**Calculated mean nearest-neighbour distance, density and formation energy for crystals of space group Cmc2_1**

This page collects the mean nearest-neighbour distance, density and formation energy of 8 crystals of space group Cmc2_1, as calculated with LDA in SIESTA 5.4.2. No calculation is needed for the mean atomic mass, which is fixed by the chemical formula.

```
crystal   mean nearest-neighbour distance (Å)  density (g/cm³)  formation energy (eV/atom)  mean atomic mass (u)
Ba2PbBi2                               3.2276             7.79                     −0.7866                   180
Ba2PbSb2                               3.1592             6.54                     −0.8697                   145
Ba2PbAs2                               2.9734             6.52                     −0.9558                   126
Ba2PbP2                                2.8892             5.97                     −0.8685                   109
Cd3Se2S                                2.5362             5.55                     −0.5795                    88
Ga3As2N                                2.1203             5.80                     −0.4201                    62
Ga3P2N                                 2.0859             4.80                     −0.4910                    48
Si3GeC2                                1.9809             3.85                      0.0499                    30
```

- A higher formation energy tends to go with a lower mean atomic mass, although not in every case.
- This does not hold for Ba2PbBi2 and Ba2PbAs2. The formation energy of Ba2PbBi2 is higher (−0.7866 eV/atom against −0.9558 eV/atom), but its mean atomic mass of 180 u is higher than the 126 u of Ba2PbAs2.
- The mean formation energy is −0.8701 eV/atom for the 4 crystals that contain lead and −0.3602 eV/atom for all the others.